**Density of states near the Fermi level and formation energy of crystals of space group Pm that contain antimony**

Using PBE in SIESTA 5.4.2, we obtained the density of states near the Fermi level and formation energy of 6 crystals of space group Pm that contain antimony. The table shows them. The mean atomic mass follows directly from the composition. It is not computed.

```
crystal	DOS within 0.2 eV of the Fermi level (states/eV per atom)	formation energy (eV/atom)	mean atomic mass (u)
Ni4CuAgSb2	0.675	0.05	81
AuB3Sb3	0.374	0.62	85
Al2Ga2Sb3N	0.208	-0.06	72
In4SbAs2N	0.113	-0.04	93
Al4SbAs2N	0.107	-0.41	49
Ga4SbAs2N	0.098	-0.15	71
```

Density of states near the Fermi level and formation energy mostly rise together. A higher density of states near the Fermi level usually comes with a higher formation energy. Ni4CuAgSb2 and AuB3Sb3 go against this trend. The density of states near the Fermi level of Ni4CuAgSb2 is higher (0.675 states/eV per atom against 0.374 states/eV per atom). Yet its formation energy is lower: 0.05 eV/atom against 0.62 eV/atom. Along Al4SbAs2N 0.107 states/eV per atom, Ga4SbAs2N 0.098 states/eV per atom, In4SbAs2N 0.113 states/eV per atom, the density of states near the Fermi level changes direction. The series differs in one element, which moves down its group.